### Crystals of space group Cm that contain phosphorus: Debye temperature, longitudinal speed of sound, estimated Vickers hardness and density

This entry collects Debye temperature, longitudinal speed of sound, estimated Vickers hardness and density for 16 crystals of space group Cm that contain phosphorus. None of the values is measured: I calculated all of them in the unnamed code with PBE.

| crystal | elastic Debye temperature (K) | longitudinal speed of sound (km/s) | estimated Vickers hardness (GPa) | density (g/cm³) |
|---|---|---|---|---|
| In6SbAs3P2 | 236 | 4.0 | 3.75 | 5.138 |
| AlIn3Sb2P2 | 253 | 4.2 | 4.00 | 4.756 |
| Ga2AsP | 371 | 5.3 | 6.92 | 4.583 |
| AlGa3SbAs2P | 330 | 4.9 | 5.81 | 4.579 |
| AlGaIn2AsP3 | 337 | 5.2 | 5.54 | 4.250 |
| Al4In2As5P | 333 | 5.2 | 5.38 | 4.145 |
| Al2Ga4As3P3 | 387 | 5.6 | 6.63 | 4.054 |
| AlGaIn2P4 | 361 | 5.5 | 5.88 | 3.981 |
| Al5InAs5P | 364 | 5.6 | 5.76 | 3.793 |
| Al6Sb3As2P | 336 | 5.3 | 5.13 | 3.736 |
| AlInP2 | 378 | 5.8 | 5.80 | 3.610 |
| Al4SbAs2P | 375 | 5.7 | 5.72 | 3.503 |
| Al6As5P | 403 | 6.0 | 6.19 | 3.410 |
| AlGa2B3P6 | 622 | 7.8 | 11.38 | 3.300 |
| Al2AsP | 448 | 6.6 | 6.54 | 2.998 |
| Al2GaB3P6 | 651 | 8.3 | 11.07 | 2.928 |

- No crystal here exceeds the density of In6SbAs3P2, which is 5.138 g/cm³, and none falls below that of Al2GaB3P6, which is 2.928 g/cm³.
- Where one crystal has a higher density than another, its longitudinal speed of sound is usually lower.
- The longitudinal speed of sound of Al2Ga4As3P3 is higher than that of Al6Sb3As2P (5.6 km/s against 5.3 km/s), even though Al2Ga4As3P3 has the higher density (4.054 g/cm³ against 3.736 g/cm³).
- I compared the 5 crystals that contain antimony with the remainder. Their mean density is 4.342 g/cm³, that of the others 3.732 g/cm³.

With PBE, volumes tend to come out slightly larger than measured ones, which makes the densities slightly too low.